# Density, lattice parameter a, formation energy and lattice parameter b in crystals of space group F222 that contain germanium

For 10 crystals of space group F222 that contain germanium, density, lattice parameter a, formation energy and lattice parameter b were calculated with r2SCAN, using GPAW. The table gives the results.

\begin{tabular}{lrrrr}
\hline
crystal & density (g/cm³) & a (Å) & formation energy (eV/atom) & b (Å) \\
\hline
TiMoSi2Ge2 & 6.5 & 4.793 & -0.328 & 8.50 \\
TiNbSi2Ge2 & 6.3 & 4.896 & -0.423 & 8.49 \\
TiTaSi2Ge2 & 7.9 & 4.906 & -0.366 & 8.51 \\
TaSiGe & 10.1 & 4.869 & -0.269 & 8.69 \\
TiSiGe & 5.5 & 4.909 & -0.438 & 8.42 \\
ZrSiGe & 6.1 & 5.182 & -0.526 & 8.83 \\
VMoSi2Ge2 & 6.9 & 4.677 & -0.199 & 8.44 \\
TiNbGe4 & 7.5 & 5.012 & -0.369 & 8.67 \\
TiVSi2Ge2 & 5.9 & 4.793 & -0.332 & 8.32 \\
NbMoSi2Ge2 & 7.2 & 4.787 & -0.263 & 8.62 \\
\hline
\end{tabular}

5.182 Å for ZrSiGe is the largest lattice parameter a listed. The smallest is 4.677 Å, for VMoSi2Ge2. Crystals with a larger lattice parameter a mostly have a lower formation energy. The tendency does not always hold. For TaSiGe, the lattice parameter a is larger than for TiVSi2Ge2 (4.869 Å against 4.793 Å), and still its formation energy is higher (-0.269 eV/atom against -0.332 eV/atom). Only one element changes in the series TiVSi2Ge2 4.793 Å, TiNbSi2Ge2 4.896 Å, TiTaSi2Ge2 4.906 Å. The lattice parameter a rises at every step down the group. Averaged over the 3 crystals that contain molybdenum, the lattice parameter a comes to 4.752 Å. Over the others it comes to 4.938 Å.